Calculated transverse speed of sound and density of crystals of space group P3m1

The table lists 10 crystals of space group P3m1 with their transverse speed of sound and density. All values come from PBEsol calculations run in GPAW.

| crystal | transverse speed of sound (km/s) | density (g/cm³) |
|---|---|---|
| ScInO3 | 2.65 | 5.929 |
| Cd2SeS | 1.77 | 5.308 |
| Cd4TeSeS2 | 1.66 | 5.416 |
| Hg2SeS | 1.36 | 7.794 |
| Zn3BeSeS3 | 2.97 | 4.210 |
| CdHg2Te2Se | 1.38 | 7.229 |
| MgHg2Te2S | 1.42 | 6.415 |
| MgCd2Te2Se | 1.67 | 5.138 |
| Ge3Sn2C | 2.55 | 5.810 |
| Zn2SeS | 2.53 | 4.832 |

Zn3BeSeS3 has the highest transverse speed of sound here, 2.97 km/s. Hg2SeS has the lowest, 1.36 km/s. Now compare the transverse speed of sound with the density. Crystals whose transverse speed of sound is higher mostly have a lower density. This is a tendency, not a strict rule. ScInO3 and MgCd2Te2Se break the pattern. The transverse speed of sound of ScInO3 is higher: 2.65 km/s against 1.67 km/s. But its density is higher: 5.929 g/cm³ against 5.138 g/cm³. Likewise for Ge3Sn2C compared with Cd2SeS. The higher transverse speed of sound belongs to Ge3Sn2C, with 2.55 km/s against 1.77 km/s. Its density should then follow the tendency. Instead it is higher, with 5.810 g/cm³ against 5.308 g/cm³ for Cd2SeS. Take this series: Zn2SeS 2.53 km/s, Cd2SeS 1.77 km/s, Hg2SeS 1.36 km/s. One element steps down its group. With each step the transverse speed of sound decreases.

One caveat: these calculations say nothing about whether each crystal can be made. Some are only known on paper.